For 7 platinum-doped crystals, the table gives substitution energy and distance to the site's neighbours. The values come from HSE06 calculations that I run in the unnamed plane-wave code.

```
crystal   crystal structure                      defect  substitution energy (eV)  mean distance to neighbours (Å)
TiAu                 P4/nmm  Pt-doped, cell of 32 atoms                      −0.9                           2.9654
CuSn              NiAs type  Pt-doped, cell of 32 atoms                      −1.5                           2.6946
Ti5Ni4P4               I4/m  Pt-doped, cell of 26 atoms                       0.1                           2.6212
NiSi2              fluorite  Pt-doped, cell of 48 atoms                      −1.9                           2.5648
CdSiP2                I-42d  Pt-doped, cell of 40 atoms                       0.3                           2.3632
CoSi2              fluorite  Pt-doped, cell of 24 atoms                       1.0                           2.3592
IrO2                 rutile  Pt-doped, cell of 24 atoms                       1.0                           1.9825
```

I see a tendency for the substitution energy to be lower in crystals whose distance to the site's neighbours is larger. Pt-doped TiAu and Pt-doped NiSi2 go against this: Pt-doped TiAu has the larger distance to the site's neighbours (2.9654 Å against 2.5648 Å), yet its substitution energy is higher, −0.9 eV against −1.9 eV. I treat the defects as neutral and take their energies for atoms exchanged with the pure elements.